Films with (100) faces: calculated minimum direct gap, ionisation energy and electron affinity

The minimum direct gap, ionisation energy and electron affinity given below for 15 films with (100) faces come from calculations with PBEsol in VASP 6.6.1. We took structures that had already been relaxed with PBE.

```
crystal        crystal structure             film  minimum direct gap (eV)  ionisation energy (eV)  electron affinity (eV)
ZrGeO4(100)                 Cmmm            9.9 Å                     0.53                    7.56                   7.049
ZrO2(100)                 Pca2_1            8.0 Å                     3.70                    7.17                   3.474
LaVO4(100)              I4_1/amd            3.8 Å                     3.52                    6.84                   3.452
ScInO3(100)                 C2/m            5.8 Å                     2.80                    6.58                   4.015
ZrTiO4(100)                 C2/m           10.3 Å                     2.03                    6.06                   4.147
LiSiNO(100)               Pca2_1           10.5 Å                     3.62                    6.02                   2.494
SrHfO3(100)               I4/mcm           11.6 Å                     3.79                    6.01                   2.229
HfO2(100)               P4_2/nmc            7.2 Å                     3.78                    5.95                   2.230
Al3B2P5(100)                Imm2            3.6 Å                     1.80                    5.66                   4.253
Cd3TeSeS(100)               Imm2            6.6 Å                     1.17                    5.41                   4.240
Sn2SeS(100)               Pmn2_1            4.1 Å                     1.03                    4.95                   4.112
TaIrSi2(100)              Pmn2_1            4.1 Å                     0.30                    4.84                   4.657
SnPb4Se5(100)             I4/mmm            8.8 Å                     0.88                    4.59                   3.756
Si2Ge3Sn(100)              I-4m2  8.2 Å, H-capped                     0.81                    4.39                   3.575
LiBeAs(100)               P4/nmm            7.5 Å                     1.55                    4.17                   2.902
```

The minimum direct gap is largest for SrHfO3(100) (3.79 eV) and smallest for TaIrSi2(100) (0.30 eV). On the whole, crystals with a larger electron affinity tend to have a smaller minimum direct gap, although the trend is not without exceptions. Al3B2P5(100) and Si2Ge3Sn(100) run against this tendency. Although the electron affinity of Al3B2P5(100) is larger, 4.253 eV as against 3.575 eV, its minimum direct gap (1.80 eV) is larger than that of Si2Ge3Sn(100) (0.81 eV). The comparison of ScInO3(100) and LiBeAs(100) does not fit the tendency either, since ScInO3(100) has the larger electron affinity, 4.015 eV against 2.902 eV, while its minimum direct gap is larger, 2.80 eV against 1.55 eV for LiBeAs(100). For the 8 crystals that contain oxygen, the mean minimum direct gap comes to 2.97 eV, and for the rest it comes to 1.08 eV.